Calculated volume per atom, maximum atomic spin moment and band gap on the k-point mesh for crystals that contain fluorine

Calculated here with PBE+U in VASP: volume per atom, maximum atomic spin moment and band gap on the k-point mesh of 8 crystals that contain fluorine, one row per crystal. A gap below 0.1 eV counts as zero. Unlike the other columns, the mean atomic mass was not obtained from the calculations. It follows from the formula.

| crystal | structure | volume per atom (Å³) | max. spin moment of an atom (μB) | mean atomic mass (u) | gap on the k-point mesh (eV) |
|---|---|---|---|---|---|
| Rb2KCrF6 | Fm-3m | 18.2 | 2.91 | 38 | 4.3 |
| VTlAg2F7 | Imma | 17.1 | 1.37 | 55 | 0.0 |
| Ba2InFeF9 | P2_1 | 16.8 | 3.77 | 47 | 2.6 |
| SrMn2TlF7 | Imma | 16.4 | 4.68 | 49 | 3.7 |
| CsMnBe3F9 | P-6c2 | 15.3 | 4.69 | 28 | 5.1 |
| K2FeCoF7 | Imma | 15.1 | 4.42 | 30 | 2.3 |
| RbNi2F6 | C2/c | 15.1 | 2.31 | 35 | 1.6 |
| MnCrF5 | C2/c | 13.7 | 4.68 | 29 | 2.4 |

Looking down the maximum atomic spin moment column, the values run from 1.37 μB for VTlAg2F7 to 4.69 μB for CsMnBe3F9. Sorting by band gap on the k-point mesh roughly sorts by maximum atomic spin moment as well, with a larger band gap on the k-point mesh usually meaning a larger maximum atomic spin moment. Compared with MnCrF5, Rb2KCrF6 has a larger band gap on the k-point mesh, 4.3 eV against 2.4 eV, and nevertheless a smaller maximum atomic spin moment, 2.91 μB against 4.68 μB. Those that contain manganese, 3 in number, average a maximum atomic spin moment of 4.68 μB. For the other crystals the mean is 2.96 μB.